Table of volume per atom, density and net spin moment per atom, crystals that contain germanium

The table lists volume per atom, density and net spin moment per atom for 16 crystals that contain germanium. All values were calculated with PBEsol in the unnamed plane-wave code.

| crystal | structure | volume per atom (Å³) | density (g/cm³) | net moment per atom (μB) |
|---|---|---|---|---|
| GaNi9Ge2 | P-3m1 | 10.96 | 9.386 | 0.05 |
| Fe6Ge2B | P-62m | 10.98 | 8.253 | 1.39 |
| Mn3Ge | P6_3/mmc | 11.49 | 8.579 | 1.10 |
| Mn4Si3Ge | R3 | 11.50 | 6.799 | 0.48 |
| ZrTi2NbGe4O16 | I222 | 11.62 | 4.922 | 0.01 |
| Ru2Ge3SnO9 | P4/mmm | 11.94 | 6.327 | 0.24 |
| TiCo2Ge | Heusler | 11.98 | 8.261 | 0.49 |
| SrCoGe2O6 | C2/c | 12.37 | 5.206 | 0.30 |
| Mn2IrGe | F-43m | 12.54 | 12.406 | 0.75 |
| MnCoIrGe | F-43m | 12.71 | 12.369 | 1.25 |
| MnPtGe | P6_3/mmc | 14.45 | 12.362 | 1.14 |
| CeCu2SiGe | I4mm | 16.29 | 7.503 | 0.05 |
| CeMn2Ge2 | I4/mmm | 16.53 | 7.941 | 0.78 |
| HoRu2Ge2 | I4/mmm | 17.39 | 9.785 | 0.74 |
| FeGe2Te2Se | P1 | 22.41 | 6.611 | 0.56 |
| BaMnGe2 | I4/mmm | 23.04 | 6.081 | 0.00 |

- Crystals with a higher density mostly have a larger net spin moment per atom as well.
- Compare GaNi9Ge2 and FeGe2Te2Se. For GaNi9Ge2, the density is 9.386 g/cm³, for FeGe2Te2Se it is 6.611 g/cm³. So the density of GaNi9Ge2 is higher. But the net spin moment per atom of GaNi9Ge2, 0.05 μB, is smaller than that of FeGe2Te2Se, 0.56 μB.
- For Fe6Ge2B and TiCo2Ge, the density is close: 8.253 g/cm³ and 8.261 g/cm³. The net spin moment per atom, however, is 1.39 μB for Fe6Ge2B and 0.49 μB for TiCo2Ge.